Calculated mean nearest-neighbour distance, density and band gap of crystals of space group C2/m that contain antimony

We computed the mean nearest-neighbour distance, density and band gap of 6 crystals of space group C2/m that contain antimony with r2SCAN in GPAW 26.7.0. The values are listed below.

| crystal | mean nearest-neighbour distance (Å) | density (g/cm³) | band gap (eV) |
|---|---|---|---|
| Li2ScSbS4 | 2.6373 | 3.328 | 1.325 |
| RbSb2 | 3.1665 | 4.424 | 0.611 |
| NaSbS2 | 2.5745 | 3.706 | 0.553 |
| NbSb2 | 2.8593 | 8.162 | 0.000 |
| BiSbTe4 | 3.0953 | 7.083 | 0.000 |
| Na4PtRuSb4 | 2.8378 | 5.740 | 0.000 |

In most cases, a larger band gap goes together with a lower density. RbSb2 is an exception to this trend: its band gap is larger than that of NaSbS2 (0.611 eV against 0.553 eV), yet its density is higher (4.424 g/cm³ against 3.706 g/cm³).